### Films that contain carbon: work function and density of states near the Fermi level

All values below are calculated results, not measurements: work function and density of states near the Fermi level of 9 films that contain carbon, obtained with rev-vdW-DF2 using CP2K 2026.2. The input structures are PBEsol-relaxed.

| crystal | crystal structure | film | work function (eV) | DOS within 0.2 eV of the Fermi level (states/eV per atom) |
|---|---|---|---|---|
| Ta3NbC2(10-10) | – | 11 Å, Nb at the surface | 3.43 | 0.571 |
| ZrVC2(001) | – | 8 Å, Zr at the surface | 4.61 | 0.480 |
| ZrHfCN(11-20) | R3m | 4.9 Å | 3.69 | 0.416 |
| WSiC2(11-20) | R3m | 7.7 Å | 4.75 | 0.403 |
| TiVC2(001) | – | 8 Å, Ti at the surface | 4.29 | 0.351 |
| Ta3CN2(010) | Amm2 | 18.3 Å | 4.73 | 0.338 |
| Si2C(10-10) | P-3m1 | 5.5 Å | 4.86 | 0.337 |
| MoSi3C4(11-20) | P3m1 | 7.7 Å | 4.94 | 0.265 |
| Si3Ge2C(100) | I-4m2 | 7.2 Å | 4.86 | 0.234 |

In most cases, the crystal with the larger work function has the lower density of states near the Fermi level. Compare ZrVC2(001) with ZrHfCN(11-20): work function 4.61 eV against 3.69 eV, so ZrVC2(001) has the larger work function. Its density of states near the Fermi level, 0.480 states/eV per atom, is still higher than the 0.416 states/eV per atom of ZrHfCN(11-20). Mean density of states near the Fermi level: 0.310 states/eV per atom for the 4 crystals that contain silicon, 0.431 states/eV per atom for the remaining ones. Of all entries, Ta3NbC2(10-10) has the highest density of states near the Fermi level, at 0.571 states/eV per atom. Si3Ge2C(100) has the lowest, at 0.234 states/eV per atom.